# Films with (001) faces that contain oxygen: ionisation energy, minimum direct gap and electron affinity

Calculations with VASP at the PBE level have now been completed for 9 films with (001) faces that contain oxygen, and the table gives their ionisation energy, minimum direct gap and electron affinity.

| crystal | crystal structure | film | ionisation energy (eV) | minimum direct gap (eV) | electron affinity (eV) |
|---|---|---|---|---|---|
| SrMoO4(001) | I4_1/a | 12.2 Å | 7.2 | 3.628 | 3.55 |
| LaScO3(001) | Pnma | 11.4 Å | 5.5 | 3.609 | 1.85 |
| ScAlO3(001) | C2/m | 11.5 Å | 6.5 | 3.363 | 3.09 |
| PbSeO3(001) | P2_1/m | 19.2 Å | 5.8 | 3.082 | 2.67 |
| TaAlO4(001) | P2/c | 9.9 Å | 6.8 | 2.966 | 3.79 |
| MgSiO3(001) | C2/c | 7.4 Å | 5.9 | 2.674 | 3.26 |
| NbInO4(001) | P2/c | 7.8 Å | 6.6 | 2.521 | 4.10 |
| ZrGeSeO3(001) | – | 11 Å, Se at the surface | 4.8 | 0.749 | 4.54 |
| Lu2Sc2SeO5(001) | – | 12 Å, Se at the surface | 4.9 | 0.524 | 4.39 |

As a rule, a larger electron affinity goes along with a smaller minimum direct gap in this table. Against this trend, SrMoO4(001) has a larger electron affinity than PbSeO3(001) (3.55 eV and 2.67 eV), but its minimum direct gap of 3.628 eV is larger than the 3.082 eV of PbSeO3(001). Ranked by electron affinity, ZrGeSeO3(001) stands at the top with 4.54 eV and LaScO3(001) at the bottom with 1.85 eV.